Below are 16 sheets that contain selenium with their minimum direct gap and electron affinity. All values come from PBE+D3(BJ) calculations run in GPAW.

```
crystal,form,minimum direct gap (eV),electron affinity (eV)
WSe2,"parallel, Se over Se",1.66,3.60
BiSbTeSe2,"turned 180°, Se over Te",0.66,4.65
InSe,"parallel, Se over Se",1.32,4.48
P2Se3,single layer,1.98,3.64
Mo3Se2S4,single layer,1.67,3.98
ZrSeS,"turned 180°, S over S",1.20,5.21
SnSe2,"parallel, Se over a deeper Se",0.95,5.27
Hf2Se3S,2 layers,0.54,5.09
ZrSn3Se8,2 layers,0.33,5.69
Bi2Se3,"parallel, Se over Bi",0.63,5.01
BiSb3Te5Se,single layer,0.97,4.29
MoSe2,"turned 180°, Se over Mo",1.50,3.96
ZrSn2Se6,single layer,0.78,5.54
Bi2TeSe2,3 layers,0.63,4.79
TiSe2,"turned 180°, Se over Se",0.73,5.62
Sb2Se3,"parallel, Se over a deeper Se",0.33,4.90
```

Crystals with a larger electron affinity mostly have a smaller minimum direct gap. Compare TiSe2 and Sb2Se3: the electron affinity of TiSe2 is larger (5.62 eV against 4.90 eV), while its minimum direct gap of 0.73 eV is larger than the 0.33 eV of Sb2Se3. The same happens for ZrSeS compared with BiSbTeSe2. With 5.21 eV against 4.65 eV, ZrSeS has the larger electron affinity of the two, while its minimum direct gap (1.20 eV) is larger than that of BiSbTeSe2 (0.66 eV).